Minimum direct gaps of crystals of space group P2_1 that contain oxygen

Here are 9 crystals of space group P2_1 that contain oxygen, with their minimum direct gaps as calculated with HSE06 using VASP. Structural relaxation was done beforehand, with PBEsol. No calculation was needed for the mean atomic mass, which the formula determines.

| crystal | mean atomic mass (u) | minimum direct gap (eV) |
|---|---|---|
| AlNO4 | 17.50 | 7.7 |
| AlPO4 | 20.33 | 7.3 |
| TiSiO4 | 23.32 | 5.8 |
| SnSiO4 | 35.13 | 5.0 |
| ScTaO4 | 48.32 | 4.7 |
| HfNbNO3 | 55.57 | 3.9 |
| ZrNbNO3 | 41.02 | 3.9 |
| TiNbNO3 | 33.80 | 3.6 |
| WTeO6 | 50.93 | 2.7 |

Looking at minimum direct gap alone, AlNO4 leads with 7.7 eV, and WTeO6 trails with 2.7 eV. By and large, the higher the mean atomic mass, the smaller the minimum direct gap.

Not every pair fits. With a mean atomic mass of 48.32 u, ScTaO4 is ahead of TiNbNO3 at 33.80 u, but its minimum direct gap of 4.7 eV is larger than the 3.6 eV of TiNbNO3. The 3 crystals that contain niobium have a mean minimum direct gap of 3.8 eV, the others one of 5.5 eV. Some of these crystals exist only on paper, and calculations of this kind cannot show which of them can be made.